### Table of calculated longitudinal speed of sound, elastic constant C12 and Debye temperature: crystals that contain germanium

The table reports longitudinal speed of sound, elastic constant C12 and Debye temperature for 15 crystals that contain germanium. These values were not measured but calculated, with SevenNet-l3i5 in SevenNet 0.13.0.

| crystal | structure | longitudinal speed of sound (km/s) | C12 (GPa) | elastic Debye temperature (K) |
|---|---|---|---|---|
| Li8GeO6 | R-3 | 7.590 | 66.0 | 714 |
| TaGeSnC | P3m1 | 3.835 | 81.7 | 195 |
| Sc2NiGeN4 | P-6m2 | 5.952 | 137.5 | 333 |
| Al2CdGeO6 | R3 | 7.412 | 156.1 | 613 |
| Si11Ge | P3m1 | 7.731 | 59.0 | 518 |
| Si2Ge3Sn | P3m1 | 4.816 | 48.3 | 290 |
| GeSn | zinc blende | 3.707 | 45.3 | 184 |
| MnPtGe | P6_3/mmc | 3.286 | 159.5 | 148 |
| Si3Ge7 | R3m | 5.179 | 49.7 | 329 |
| SiGe | zinc blende | 5.882 | 57.3 | 383 |
| SiGeSn2 | P-4m2 | 4.141 | 35.5 | 234 |
| MgCdGeSnO6 | R3 | 5.969 | 122.8 | 463 |
| HfGeO4 | I4_1md | 6.505 | 21.2 | 522 |
| TaNb3Zn2Ge4Sb2 | I4mm | 4.844 | 69.9 | 298 |
| CaMgGe | half-Heusler | 5.382 | 27.7 | 340 |

Values of the elastic constant C12 range from 21.2 GPa for HfGeO4 to 159.5 GPa for MnPtGe. Within this set, the longitudinal speed of sound cannot be inferred from the elastic constant C12, as no clear trend connects the two.